The values of formation energy and shear modulus shown here for 9 crystals that contain palladium were obtained from calculations with PBE, run in the unnamed code.

| crystal | formation energy (eV/atom) | shear modulus (GPa) |
|---|---|---|
| CsKPdBr4 (Pmmm) | -1.287 | 5 |
| PdPtSi (P-62m) | -0.712 | 53 |
| PdPt5Si3 (C2) | -0.709 | 66 |
| Pd4Pt2Si2Ge (Amm2) | -0.598 | 43 |
| PdPtSiGe (Pmc2_1) | -0.510 | 57 |
| Zn4Ni2PdPt (Pmmm) | -0.390 | 59 |
| NiPd2IrGe2 (P2_1/m) | -0.368 | 42 |
| PdSe2 (Pa-3) | -0.258 | 17 |
| FePd3 (Pmmm) | -0.084 | 59 |

Among these crystals, FePd3 has the highest formation energy, -0.084 eV/atom, and CsKPdBr4 has the lowest, -1.287 eV/atom. Within this set, there is no evident tendency linking shear modulus with formation energy.